### Effective electron mass, volume per atom and minimum direct gap computed for a set of crystals of space group Pm

Listed below are 11 crystals of space group Pm with their effective electron mass, volume per atom and minimum direct gap, all calculated with PBEsol using VASP 6.6.1.

```
crystal,electron mass (mₑ),volume per atom (Å³),minimum direct gap (eV)
Al4Sb2AsP,0.343,25.324,0.63
HfSiSn2O8,0.313,11.140,1.90
GaAlSb2,0.036,28.942,0.39
NaLiH2S2,0.476,16.573,3.23
Zn5HgSe6,0.063,23.406,0.59
RbNaH2O2,0.491,15.685,2.57
Y2GaAsN4,2.586,15.122,0.84
ZnPb3SeS3,0.780,29.417,1.26
Al3BN4,0.386,9.292,4.26
Sc2GaBN4,0.800,10.333,1.79
Al6Sb3As2P,0.170,25.512,0.50
```

Of all entries, ZnPb3SeS3 has the largest volume per atom (29.417 Å³) and Al3BN4 the smallest volume per atom (9.292 Å³). A larger minimum direct gap mostly goes with a smaller volume per atom in this table.

NaLiH2S2 and Sc2GaBN4 are one exception to this tendency: NaLiH2S2 has the larger minimum direct gap (3.23 eV against 1.79 eV), yet its volume per atom is larger (16.573 Å³ against 10.333 Å³). The 3 crystals that contain nitrogen have a mean volume per atom of 11.582 Å³. The others have a mean volume per atom of 22.000 Å³.